### Calculated band gap and volume per atom of crystals of space group Cm

For 6 crystals of space group Cm we compute the band gap and volume per atom with PBE+D3(BJ) in the unnamed plane-wave code. The table gives the values.

| crystal | band gap (eV) | volume per atom (Å³) |
|---|---|---|
| Bi3SbTe6 | 0.171 | 33.1 |
| Al2PBr | 0.000 | 25.9 |
| P2SeS2 | 0.000 | 19.4 |
| Re2Mo2Se3S5 | 0.000 | 17.9 |
| ReMo4S10 | 0.000 | 17.0 |
| AlB5SbN5 | 0.000 | 13.4 |

The largest value of the volume per atom belongs to Bi3SbTe6 (33.1 Å³) and the smallest to AlB5SbN5 (13.4 Å³). Crystals with a larger band gap mostly have a larger volume per atom as well. For the 3 crystals that contain sulfur, the mean volume per atom is 18.1 Å³, compared with 24.1 Å³ for the rest.

Band gaps from PBE+D3(BJ) usually come out smaller than measured ones.